Results for crystals that contain gallium: Young's modulus, maximum zone-centre phonon frequency without LO shift and formation energy

Calculations with PET-MAD-S 1.6 in UPET provided the Young's modulus, maximum zone-centre phonon frequency without LO shift and formation energy of 18 crystals that contain gallium, which are listed in the table below.

```json
[
  {"crystal": "GaIn6Te6Se", "structure": "R3m", "Young's modulus (GPa)": 44.6, "max. phonon at Γ, no LO shift (cm⁻¹)": 128, "formation energy (eV/atom)": -0.395},
  {"crystal": "GaInSe2", "structure": "R3m", "Young's modulus (GPa)": 40.0, "max. phonon at Γ, no LO shift (cm⁻¹)": 185, "formation energy (eV/atom)": -0.452},
  {"crystal": "SrZn2Ga2", "structure": "Imm2", "Young's modulus (GPa)": 84.2, "max. phonon at Γ, no LO shift (cm⁻¹)": 190, "formation energy (eV/atom)": -0.419},
  {"crystal": "ZnGa8Pt", "structure": "C222", "Young's modulus (GPa)": 43.9, "max. phonon at Γ, no LO shift (cm⁻¹)": 233, "formation energy (eV/atom)": -0.125},
  {"crystal": "Ga6SbAs5", "structure": "P31m", "Young's modulus (GPa)": 96.8, "max. phonon at Γ, no LO shift (cm⁻¹)": 264, "formation energy (eV/atom)": -0.388},
  {"crystal": "MgGa2As2", "structure": "R-3m", "Young's modulus (GPa)": 90.8, "max. phonon at Γ, no LO shift (cm⁻¹)": 279, "formation energy (eV/atom)": -0.422},
  {"crystal": "GaIn3Sb3P", "structure": "Pmm2", "Young's modulus (GPa)": 61.9, "max. phonon at Γ, no LO shift (cm⁻¹)": 288, "formation energy (eV/atom)": -0.219},
  {"crystal": "Al2Ga2InSb5", "structure": "R3m", "Young's modulus (GPa)": 64.6, "max. phonon at Γ, no LO shift (cm⁻¹)": 320, "formation energy (eV/atom)": -0.234},
  {"crystal": "BaCaGa4P4", "structure": "P-3m1", "Young's modulus (GPa)": 119.0, "max. phonon at Γ, no LO shift (cm⁻¹)": 355, "formation energy (eV/atom)": -0.783},
  {"crystal": "GaAlAs2", "structure": "R3m", "Young's modulus (GPa)": 100.4, "max. phonon at Γ, no LO shift (cm⁻¹)": 362, "formation energy (eV/atom)": -0.530},
  {"crystal": "AlGa3InAs5", "structure": "Imm2", "Young's modulus (GPa)": 92.5, "max. phonon at Γ, no LO shift (cm⁻¹)": 375, "formation energy (eV/atom)": -0.452},
  {"crystal": "Ga2In2AsN3", "structure": "Pmm2", "Young's modulus (GPa)": 146.2, "max. phonon at Γ, no LO shift (cm⁻¹)": 548, "formation energy (eV/atom)": -0.146},
  {"crystal": "GaIn4As3N2", "structure": "R3m", "Young's modulus (GPa)": 87.7, "max. phonon at Γ, no LO shift (cm⁻¹)": 579, "formation energy (eV/atom)": -0.117},
  {"crystal": "YSc4GaN6", "structure": "Cmmm", "Young's modulus (GPa)": 335.9, "max. phonon at Γ, no LO shift (cm⁻¹)": 608, "formation energy (eV/atom)": -1.764},
  {"crystal": "GaInF6", "structure": "R-3", "Young's modulus (GPa)": 75.5, "max. phonon at Γ, no LO shift (cm⁻¹)": 618, "formation energy (eV/atom)": -2.879},
  {"crystal": "ScAlGa2N4", "structure": "Pm", "Young's modulus (GPa)": 219.5, "max. phonon at Γ, no LO shift (cm⁻¹)": 729, "formation energy (eV/atom)": -1.175},
  {"crystal": "Ga2InHg3C3", "structure": "P-62m", "Young's modulus (GPa)": 91.4, "max. phonon at Γ, no LO shift (cm⁻¹)": 761, "formation energy (eV/atom)": 0.671},
  {"crystal": "GaB4N5", "structure": "R3m", "Young's modulus (GPa)": 573.0, "max. phonon at Γ, no LO shift (cm⁻¹)": 1247, "formation energy (eV/atom)": -0.936}
]
```

A crystal with a higher maximum zone-centre phonon frequency without LO shift usually also has a higher Young's modulus, with some exceptions. The trend does not hold for GaInF6 and Ga6SbAs5. Although the maximum zone-centre phonon frequency without LO shift of GaInF6 is higher, at 618 cm⁻¹ compared with 264 cm⁻¹, its Young's modulus is lower: 75.5 GPa against 96.8 GPa. The highest maximum zone-centre phonon frequency without LO shift in the table belongs to GaB4N5 (1247 cm⁻¹), the lowest to GaIn6Te6Se (128 cm⁻¹). Calculations of this kind do not show whether all of these crystals can be made, and some of them exist only on paper.